# Effective hole mass, effective electron mass and band gap for a set of crystals of three elements

For 12 crystals of three elements we calculated the effective hole mass, effective electron mass and band gap with PBE+D3, using VASP 6.6.1, and collected the results in the table below. Before these calculations, all structures had been relaxed with PBE+D3(BJ). Unlike the other columns, the mean atomic mass does not come from the calculations but from the formula of each crystal.

| crystal | hole mass (mₑ) | electron mass (mₑ) | mean atomic mass (u) | band gap (eV) |
|---|---|---|---|---|
| GaIn3Se4 (P3m1) | 0.126 | 0.08 | 91.26 | 0.3 |
| In6Se5S (Cm) | 0.127 | 0.08 | 92.99 | 0.4 |
| In4Se3S (P-6m2) | 0.130 | 0.08 | 91.03 | 0.4 |
| InSb3S6 (R3m) | 0.733 | 0.23 | 67.25 | 0.4 |
| CdPbTe2 (R3m) | 0.390 | 0.35 | 143.70 | 0.7 |
| GaIn3S4 (Pm) | 0.281 | 0.16 | 67.80 | 0.8 |
| MgSbSe3 (R-3) | 0.905 | 0.50 | 76.60 | 0.9 |
| Ga6Se5S (Cm) | 0.234 | 0.12 | 70.44 | 0.9 |
| GaInS2 (P6_3mc) | 0.309 | 0.16 | 62.17 | 1.0 |
| Al2SeS (P6_3mc) | 0.507 | 0.49 | 41.25 | 1.2 |
| Ga4SeS3 (P3m1) | 0.346 | 0.18 | 56.76 | 1.3 |
| SrIF (P4/nmm) | 0.874 | 0.42 | 77.84 | 4.4 |

The effective hole mass ranges from 0.126 mₑ for GaIn3Se4 to 0.905 mₑ for MgSbSe3. As a rule, the effective hole mass is larger where the effective electron mass is larger. This is a tendency, not a strict law. CdPbTe2 and InSb3S6 are an example where the tendency fails: the effective electron mass of CdPbTe2 is larger (0.35 mₑ against 0.23 mₑ), and still its effective hole mass, 0.390 mₑ, is smaller than the 0.733 mₑ found for InSb3S6. Of the crystals in the table, 5 contain gallium. Their effective hole mass averages 0.259 mₑ, while the other crystals average 0.524 mₑ.